Results for crystals that contain oxygen: band gaps

For 10 crystals that contain oxygen, the band gaps were calculated with PBE0 using VASP 6.6.1. The results are tabulated below. The crystal structures had been relaxed with PBEsol before these calculations. Mean atomic masses were taken from the formulas, not from the calculations.

```
crystal,structure,mean atomic mass (u),band gap (eV)
ScBiSeO2,I4mm,73.0,2.8
PbTiO3,Amm2,60.6,3.8
AlBiO3,R3c,56.8,4.8
TaNbO5,Pmc2_1,50.6,4.9
Sr2ScTaO6,R-3,49.7,5.8
ZrTiSn2O6,P4mm,47.3,2.8
HfSiO4,I4_1/amd,45.1,8.0
AlInCu2O4,P-3m1,41.6,2.9
NaCuO,I4/mmm,34.2,3.4
TiO2,Pbcn,26.6,4.9
```

Across these crystals, the mean atomic mass showed no clear dependence on the band gap.

Some of these crystals exist only on paper. Calculations of this kind gave no indication whether all of them can be made.